Table: formation energy, volume per atom and density of crystals that contain bismuth

Listed below are the formation energy, volume per atom and density of 8 crystals that contain bismuth, as calculated with PBE in the unnamed plane-wave code. Keep in mind that the mean atomic mass comes from the chemical formula, not from the calculations.

```
crystal             mean atomic mass (u)  formation energy (eV/atom)  volume per atom (Å³)  density (g/cm³)
Cs4NbBiI12 (R-3m)                 130.91                     −1.1036                  50.0             4.35
Ca3TiBi2C (P-6m2)                  85.44                     −0.2564                  26.2             5.41
Ba5SrGaBiO2 (Pmm2)                108.50                     −1.3485                  32.0             5.63
GeSnBi2Sb2Se8 (P2)                106.04                     −0.2399                  29.1             6.05
BiSbSe2O2 (Cmmm)                   86.78                     −0.4504                  21.7             6.66
NbPb2BiO6 (P4/mmm)                 81.23                     −1.4286                  15.6             8.64
Pt4BiSb7 (R3)                     153.47                     −0.4280                  23.8            10.69
Pt4Bi3Sb5 (R3)                    168.00                     −0.3672                  24.6            11.34
```

Of all crystals here, NbPb2BiO6 comes out with the smallest volume per atom, 15.6 Å³. At the other end is Cs4NbBiI12, with 50.0 Å³. The volume per atom and the density tend to move in opposite directions: where the volume per atom is larger, the density is usually lower. An exception: Pt4Bi3Sb5 has a volume per atom of 24.6 Å³ and BiSbSe2O2 one of 21.7 Å³, so the volume per atom of Pt4Bi3Sb5 is larger. Even so, the density of Pt4Bi3Sb5 (11.34 g/cm³) is higher than that of BiSbSe2O2 (6.66 g/cm³). Heavier atoms make Pt4Bi3Sb5 the denser of the two. Its mean atomic mass is 168.00 u, while that of BiSbSe2O2 is 86.78 u, and this more than offsets the larger volume per atom of Pt4Bi3Sb5. With PBE, calculated volumes usually come out slightly too large, so the densities are slightly too low. Bear in mind that some of these crystals exist only on paper, and calculations like these don't show which ones can be made.